Computed values of defect formation energy and gap between filled and empty levels for point defects in crystals that contain aluminium

For each of 14 point defects in crystals that contain aluminium, we calculated the defect formation energy and gap between filled and empty levels with LDA, using Quantum ESPRESSO, and the results are collected in the table below.

| crystal | crystal structure | defect | defect formation energy (eV) | gap between filled and empty levels (eV) |
|---|---|---|---|---|
| YSc2AlN4 | R3m | Al vacancy, cell of 31 atoms | 8.23 | 0.00 |
| AlIn2Sb3 | P3m1 | Sb vacancy (next to 4 In), cell of 23 atoms | 2.15 | 0.00 |
| AlIn3O6 | R3 | In vacancy (site 2 of 3), cell of 39 atoms | 8.58 | 0.00 |
| Al3Sb2As | Imm2 | Sb vacancy, cell of 29 atoms | 3.49 | 0.00 |
| Al6As5P | Cm | As vacancy (site 3 of 5), cell of 23 atoms | 3.72 | 0.00 |
| AlAs | wurtzite | As vacancy, cell of 35 atoms | 3.07 | 0.00 |
| Al3In2As3P2 | R3m | As-on-In antisite (next to 3 As and 1 P), cell of 30 atoms | 1.57 | 0.40 |
| InAlSb2 | P-4m2 | In-on-Al antisite, cell of 32 atoms | 0.11 | 0.44 |
| GaAl3N4 | P-43m | Al vacancy, cell of 31 atoms | 9.99 | 0.45 |
| AlGa2In3N6 | P31m | Ga-on-In antisite, cell of 36 atoms | -1.34 | 0.76 |
| Al4AsP3 | Amm2 | P-on-As antisite, −1.2% biaxial strain in the (001) plane, cell of 32 atoms | -0.33 | 1.14 |
| Al3InN4 | Pm-3m | O interstitial, cell of 33 atoms | -0.72 | 2.25 |
| ScAl2Ga3N6 | P3m1 | Sc-on-Al antisite (site 2 of 2), cell of 36 atoms | -0.47 | 2.63 |
| Ga3AlN4 | P3m1 | Al-on-Ga antisite (site 3 of 3), cell of 32 atoms | -1.84 | 2.64 |

If we separate out the 6 crystals that contain nitrogen, their gap between filled and empty levels averages 1.46 eV, against 0.25 eV for the others. A higher defect formation energy and a smaller gap between filled and empty levels tend to go together in these crystals, even if not every crystal fits the pattern. One exception is worth pointing out: the Al vacancy in GaAl3N4 has a higher defect formation energy than the Sb vacancy in AlIn2Sb3 (9.99 eV against 2.15 eV), but its gap between filled and empty levels is larger, 0.45 eV compared with 0.00 eV. Two conventions apply to the defects: they are neutral, and their energies are for atoms exchanged with the pure elements.